Density of states near the Fermi level, volume per atom and density across crystals of three elements

This brief covers 16 crystals of three elements. The density of states near the Fermi level, volume per atom and density in the table come from my PBEsol calculations in GPAW 26.7.0. Unlike the other columns, the mean atomic mass follows from the formula alone.

\begin{tabular}{lrrrrr}
\hline
crystal & structure & DOS within 0.2 eV of the Fermi level (states/eV per atom) & volume per atom (Å³) & density (g/cm³) & mean atomic mass (u) \\
\hline
RuSiO4 & Cmmm & 0.39 & 9.115 & 5.86 & 32 \\
ZnCuO2 & C2/m & 0.56 & 9.465 & 7.06 & 40 \\
VRuO3 & R32 & 0.54 & 9.677 & 6.86 & 40 \\
AlNi3C & Pm-3m & 0.41 & 10.408 & 6.86 & 43 \\
VSiC2 & P3m1 & 0.42 & 10.847 & 3.94 & 26 \\
YTiO3 & cubic perovskite & 0.37 & 11.364 & 5.40 & 37 \\
NbSnO4 & Cmmm & 0.27 & 12.022 & 6.34 & 46 \\
TiV4Mo & F-43m & 1.37 & 14.113 & 6.82 & 58 \\
Ta2OsMo & Heusler & 0.28 & 15.958 & 16.86 & 162 \\
Hf2VCo & P4/mmm & 1.13 & 16.089 & 12.05 & 117 \\
ZrTaSi2 & Pmmm & 0.53 & 16.434 & 8.29 & 82 \\
In2Cd3Pt3 & Pmm2 & 0.33 & 17.809 & 13.43 & 144 \\
Ag2AuSn & P3m1 & 0.30 & 18.853 & 11.70 & 133 \\
Mn4Se3S & P-43m & 0.55 & 23.488 & 4.32 & 61 \\
Ca2LiIn & Heusler & 0.54 & 27.690 & 3.03 & 50 \\
TlCuI3 & P6\_3/mmc & 0.62 & 31.555 & 6.83 & 130 \\
\hline
\end{tabular}

Across this table, knowing the density says little about the density of states near the Fermi level. AlNi3C and TiV4Mo have nearly the same density (6.86 g/cm³ and 6.82 g/cm³), but clearly different densities of states near the Fermi level: 0.41 states/eV per atom and 1.37 states/eV per atom.